### Data for crystals that contain lead: density, minimum direct gap and volume per atom

The table below lists the density, minimum direct gap and volume per atom of 17 crystals that contain lead, as calculated with LDA in CP2K. Unlike the other columns, the mean atomic mass was not calculated but derived from the formula.

| crystal | density (g/cm³) | minimum direct gap (eV) | mean atomic mass (u) | volume per atom (Å³) |
|---|---|---|---|---|
| Sc2SnPbO6 (R-3) | 6.26 | 3.328 | 51 | 13.6 |
| PbTiO3 (R3m) | 8.42 | 2.179 | 61 | 12.0 |
| PbCN2 (R-3m) | 6.38 | 1.880 | 62 | 16.1 |
| Zr2TiPb3O9 (Cmmm) | 8.35 | 2.390 | 66 | 13.2 |
| ZrSnPb2O6 (R3m) | 8.72 | 2.912 | 72 | 13.7 |
| MgPbS2 (P3m1) | 4.54 | 1.548 | 74 | 27.0 |
| SnPbBi2O6 (R-3) | 8.92 | 1.424 | 84 | 15.6 |
| Cd2SnPb2S5 (R3m) | 6.86 | 0.469 | 92 | 22.2 |
| MgPbSe2 (R-3m) | 6.81 | 0.745 | 97 | 23.7 |
| Cd4Pb2Se3S3 (P3m1) | 5.80 | 0.931 | 100 | 28.6 |
| CsPbBr3 (cubic perovskite) | 5.05 | 1.288 | 116 | 38.1 |
| Hg3Pb2S5 (I-4m2) | 7.03 | 0.486 | 118 | 27.8 |
| ZnPbTeSe (R3m) | 6.25 | 1.174 | 120 | 31.8 |
| ZnPbI4 (R-3m) | 6.30 | 1.938 | 130 | 34.3 |
| CsPbI2Br (P4/mmm) | 5.13 | 0.932 | 135 | 43.6 |
| SnPbTe2 (R-3m) | 7.71 | 0.192 | 145 | 31.3 |
| SnPb3Te4 (P4/mmm) | 8.19 | 0.193 | 156 | 31.7 |

A larger minimum direct gap tends to go with a lower mean atomic mass in this table. This does not hold for ZnPbI4 and Cd2SnPb2S5. The minimum direct gap of ZnPbI4 is larger (1.938 eV against 0.469 eV), but its mean atomic mass is higher (130 u against 92 u).

Another deviation is observed for ZnPbTeSe relative to MgPbSe2. The minimum direct gap of ZnPbTeSe is larger (1.174 eV versus 0.745 eV), whereas the mean atomic mass of ZnPbTeSe, at 120 u, is higher than that of MgPbSe2, at 97 u. The mean minimum direct gap is 2.447 eV among the 5 crystals that contain oxygen and 0.981 eV among those that do not. Of the crystals listed, Sc2SnPbO6 has the largest minimum direct gap, at 3.328 eV, and SnPbTe2 the smallest, at 0.192 eV.